Volume per atom and density for a set of crystals of two elements

Below are 14 crystals of two elements with their volume per atom and density. The values come from calculations with PBE+D4, run in GPAW. Note on the mean atomic mass: it is taken from the formula. It was not calculated.

```
crystal,mean atomic mass (u),volume per atom (Å³),density (g/cm³)
GeSe (Pnma),75.8,22.2,5.67
GaN (P6_3mc),41.9,11.1,6.24
HoSe (rock salt),122.0,24.1,8.40
SrO (rock salt),51.8,17.3,4.98
ScAl3 (Cu3Au type),31.5,16.7,3.13
AuSn (NiAs type),157.8,23.0,11.41
SiC (wurtzite),20.0,10.4,3.21
GaN (wurtzite),41.9,11.8,5.89
HfO2 (P4_2/nmc),70.2,11.2,10.45
ZrB2 (P6/mmm),37.6,10.0,6.24
SnSb (rock salt),120.2,28.1,7.11
GaAs (Cmmm),72.3,19.1,6.28
SnSe (rock salt),98.8,26.5,6.19
MgB2 (P6/mmm),15.3,9.3,2.73
```

The density and the mean atomic mass tend to rise together. A higher density mostly goes with a higher mean atomic mass. Compare GaN (P6_3mc) and GeSe. GaN (P6_3mc) has a higher density, 6.24 g/cm³ against 5.67 g/cm³. Yet its mean atomic mass is lower, 41.9 u against 75.8 u. Density is mean atomic mass divided by volume per atom. GeSe has heavier atoms than GaN (P6_3mc). But its volume per atom is 22.2 Å³, against 11.1 Å³. So GeSe is the less dense one. HfO2 and SnSe are another exception. HfO2 has the higher density (10.45 g/cm³ against 6.19 g/cm³), but its mean atomic mass is lower: 70.2 u against 98.8 u. The atoms of SnSe are heavier than those of HfO2. They also take more room, with 26.5 Å³ per atom against 11.2 Å³. That makes SnSe the less dense of the two. The density ranges from 2.73 g/cm³ for MgB2 to 11.41 g/cm³ for AuSn. Split the table into the 3 crystals that contain tin and the rest. The mean density is 8.24 g/cm³ for the first group and 5.75 g/cm³ for the second.